## Results for crystals that contain oxygen, band gap and maximum zone-centre phonon frequency without LO shift

Below are band gap and maximum zone-centre phonon frequency without LO shift for 16 crystals that contain oxygen. Every value comes from HISS calculations done in the unnamed code.

| crystal | structure | band gap (eV) | max. phonon at Γ, no LO shift (cm⁻¹) |
|---|---|---|---|
| BaO | P6_3/mmc | 4.1 | 260.97 |
| Y3ScO | Pm-3m | 0.0 | 295.47 |
| Ti3AsO2 | P-3m1 | 0.0 | 438.96 |
| Ti3SbO2 | P-3m1 | 0.0 | 476.23 |
| Ba2GeO4 | I4/mmm | 5.3 | 572.48 |
| LaAgO2 | R-3m | 4.7 | 589.78 |
| NiAgO2 | R-3m | 0.0 | 618.08 |
| YGaO3 | R-3c | 7.3 | 771.22 |
| RuO2 | rutile | 0.0 | 797.86 |
| Zn2SiSnO6 | R3 | 5.5 | 820.74 |
| Lu2TaN3O | Immm | 1.8 | 828.46 |
| Ba2TaFeO6 | Fm-3m | 3.8 | 837.21 |
| BaSrHf2O6 | Imm2 | 6.3 | 844.93 |
| MgSiO3 | Cmcm | 8.6 | 865.97 |
| Sc2TaN3O | Immm | 1.5 | 869.43 |
| TaAl2N3O | Immm | 0.0 | 1091.46 |

Plotted against each other, band gap and maximum zone-centre phonon frequency without LO shift scatter without a clear trend in this set.